Mean nearest-neighbour distance and surface energy for a set of films with (11-20) faces

This section reports mean nearest-neighbour distance and surface energy of 15 films with (11-20) faces, computed with PBEsol in Quantum ESPRESSO.

```json
[
  {"crystal": "TiAlN2(11-20)", "crystal structure": "R-3m", "film": "8.7 Å", "mean nearest-neighbour distance (Å)": 1.9927, "surface energy (J/m²)": 3.11},
  {"crystal": "Ti2C(11-20)", "crystal structure": "R-3m", "film": "7.6 Å", "mean nearest-neighbour distance (Å)": 2.0488, "surface energy (J/m²)": 3.19},
  {"crystal": "W2MoN3(11-20)", "crystal structure": "P-6m2", "film": "5.7 Å", "mean nearest-neighbour distance (Å)": 2.0778, "surface energy (J/m²)": 2.13},
  {"crystal": "Hf2CN(11-20)", "crystal structure": "R-3m", "film": "6.4 Å", "mean nearest-neighbour distance (Å)": 2.1366, "surface energy (J/m²)": 3.51},
  {"crystal": "Nb2CS(11-20)", "crystal structure": "P6_3/mmc", "film": "4.9 Å", "mean nearest-neighbour distance (Å)": 2.2212, "surface energy (J/m²)": 2.10},
  {"crystal": "MoP(11-20)", "crystal structure": "WC type", "film": "6.4 Å", "mean nearest-neighbour distance (Å)": 2.3899, "surface energy (J/m²)": 2.67},
  {"crystal": "FeCo(11-20)", "crystal structure": "R-3m", "film": "6.2 Å", "mean nearest-neighbour distance (Å)": 2.3972, "surface energy (J/m²)": 2.78},
  {"crystal": "AlAs(11-20)", "crystal structure": "wurtzite", "film": "6.0 Å", "mean nearest-neighbour distance (Å)": 2.4342, "surface energy (J/m²)": 0.78},
  {"crystal": "Ba2N(11-20)", "crystal structure": "R-3m", "film": "5.9 Å", "mean nearest-neighbour distance (Å)": 2.4770, "surface energy (J/m²)": 0.40},
  {"crystal": "ZnCdHgSe3(11-20)", "crystal structure": "P3m1", "film": "6.3 Å", "mean nearest-neighbour distance (Å)": 2.5042, "surface energy (J/m²)": 0.30},
  {"crystal": "HfAs(11-20)", "crystal structure": "P6_3/mmc", "film": "7.5 Å", "mean nearest-neighbour distance (Å)": 2.5967, "surface energy (J/m²)": 1.60},
  {"crystal": "Zn4CdTe5(11-20)", "crystal structure": "R3m", "film": "6.5 Å", "mean nearest-neighbour distance (Å)": 2.6116, "surface energy (J/m²)": 0.33},
  {"crystal": "CdTe(11-20)", "crystal structure": "wurtzite", "film": "13.8 Å", "mean nearest-neighbour distance (Å)": 2.7798, "surface energy (J/m²)": 0.24},
  {"crystal": "InAg(11-20)", "crystal structure": "P3m1", "film": "7.8 Å", "mean nearest-neighbour distance (Å)": 2.7865, "surface energy (J/m²)": 0.58},
  {"crystal": "Bi(11-20)", "crystal structure": "R-3m", "film": "13.6 Å", "mean nearest-neighbour distance (Å)": 3.0383, "surface energy (J/m²)": 0.49}
]
```

The largest mean nearest-neighbour distance in the table belongs to Bi(11-20) (3.0383 Å), the smallest to TiAlN2(11-20) (1.9927 Å). In general, the mean nearest-neighbour distance is smaller where the surface energy is higher. The relation is a tendency, not a rule. InAg(11-20) and ZnCdHgSe3(11-20) do not follow this tendency. InAg(11-20) has the higher surface energy (0.58 J/m² against 0.30 J/m²), but its mean nearest-neighbour distance (2.7865 Å) is larger than that of ZnCdHgSe3(11-20) (2.5042 Å).